Listed here are 13 crystals of four elements with their band gap and maximum atomic spin moment, calculated at the HSE06 level using VASP. The geometry of each crystal comes from a prior relaxation with r2SCAN. The mean atomic mass follows directly from the formula and does not depend on the calculations.

| crystal | band gap (eV) | mean atomic mass (u) | max. spin moment of an atom (μB) |
|---|---|---|---|
| Sr2NbRuO6 (P4/mmm) | 0.00 | 46.52 | 0.85 |
| AlIn2RuO6 (R-3) | 1.45 | 45.37 | 0.88 |
| LuTiSi2O7 (C2/c) | 2.90 | 35.55 | 0.92 |
| Sr2RuSnO6 (P4/mmm) | 0.00 | 49.10 | 1.48 |
| Mg2ZnNiF8 (P-1) | 6.51 | 27.06 | 1.80 |
| Cs2ScCoBr6 (P-3m1) | 2.01 | 84.91 | 1.95 |
| TaCrWN3 (P3m1) | 0.00 | 76.47 | 2.13 |
| Li2Mn3GaO8 (R-3m) | 0.00 | 26.89 | 2.64 |
| Mg2ZnCoF8 (P-1) | 5.27 | 27.08 | 2.78 |
| CaCr4CoO8 (F-43m) | 4.20 | 31.07 | 2.92 |
| Sr3HfMn2O9 (P4/mmm) | 0.00 | 46.35 | 2.95 |
| FeCu2GeSe4 (I-42m) | 1.08 | 71.43 | 3.50 |
| La2MnAlSe6 (Fm-3m) | 0.00 | 83.36 | 4.10 |

- I find no clear connection between the maximum atomic spin moment and the mean atomic mass of these crystals.
- La2MnAlSe6 has the largest maximum atomic spin moment in the table, at 4.10 μB, while Sr2NbRuO6 has the smallest, at 0.85 μB.
- The 3 crystals that contain ruthenium have a mean maximum atomic spin moment of 1.07 μB, and the others one of 2.57 μB.